Here you find 9 crystals that contain hafnium. For each of them, the formation energy, density and mean nearest-neighbour distance were calculated with SevenNet-0 in SevenNet, and the table shows the results.

```
crystal	structure	formation energy (eV/atom)	density (g/cm³)	mean nearest-neighbour distance (Å)
Li6Hf2O7	C2/c	-2.671	5.390	2.0195
ZrHfSi2O8	Pmmm	-2.757	5.870	1.8965
ZrHfSi2O8	P-4m2	-2.600	6.038	1.8950
HfCo2PdSi4	Pm	-0.503	7.710	2.3766
Hf2InAgO6	I-42m	-2.381	8.654	2.1515
HfTiPb2O6	Imm2	-2.468	8.932	2.0553
HfNbN2	C2	-1.416	10.866	2.1949
ZrHf2CN2	P-3m1	-1.528	11.068	2.2991
HfTa4NbN6	Cm	-1.171	13.533	2.1828
```

On the whole, the mean nearest-neighbour distance rises with the formation energy: where the formation energy is higher, the mean nearest-neighbour distance is mostly larger too. HfTa4NbN6 and ZrHf2CN2 go against this tendency. The formation energy is -1.171 eV/atom for HfTa4NbN6 and -1.528 eV/atom for ZrHf2CN2, so it is higher for HfTa4NbN6, but the mean nearest-neighbour distance of HfTa4NbN6 is smaller: 2.1828 Å compared with 2.2991 Å. With 2.3766 Å, the mean nearest-neighbour distance of HfCo2PdSi4 is the largest in this table. The mean nearest-neighbour distance of ZrHfSi2O8 (P-4m2), 1.8950 Å, is the smallest.